# Computed values for crystals that contain hafnium: density and mean nearest-neighbour distance

This table gives calculated values of the density and mean nearest-neighbour distance for 8 crystals that contain hafnium. The calculations were carried out with PBE in VASP 6.6.1. Unlike the other columns, the mean atomic mass is not calculated but is fixed by the chemical formula.

\begin{tabular}{lrrrr}
\hline
crystal & structure & density (g/cm³) & mean nearest-neighbour distance (Å) & mean atomic mass (u) \\
\hline
Hf2TaNbC4 & P4mm & 11.89 & 2.2502 & 84.9 \\
HfMo2 & cubic Laves & 11.35 & 2.8296 & 123.5 \\
HfW3O8 & P2/m & 10.08 & 2.0000 & 71.5 \\
Hf2WMoSi8 & C222 & 7.98 & 2.5502 & 71.8 \\
ZrHfCr4N6 & P3m1 & 7.80 & 2.1234 & 46.8 \\
HfV2WO8 & Pmmm & 7.26 & 1.9813 & 49.4 \\
HfSnSe4 & Pc & 6.98 & 2.7076 & 102.2 \\
HfSnS4 & C2/c & 4.65 & 2.4824 & 70.9 \\
\hline
\end{tabular}

Crystals with a higher mean atomic mass tend to have a larger mean nearest-neighbour distance as well, although the relation is not strict. A case that does not fit is that of Hf2TaNbC4 and Hf2WMoSi8. The mean atomic mass is 84.9 u for Hf2TaNbC4 and 71.8 u for Hf2WMoSi8, and the mean nearest-neighbour distance is 2.2502 Å and 2.5502 Å, so the crystal with the higher mean atomic mass here has the smaller mean nearest-neighbour distance.

In this set, HfMo2 stands at the top in mean nearest-neighbour distance, with 2.8296 Å, and HfV2WO8 at the bottom, with 1.9813 Å. Although HfW3O8 and HfSnS4 are almost equal in mean atomic mass, at 71.5 u and 70.9 u, their mean nearest-neighbour distance differs markedly: 2.0000 Å against 2.4824 Å.

Whether all of these crystals can be prepared is not something calculations of this kind can show. Some of them have so far been described only in theory.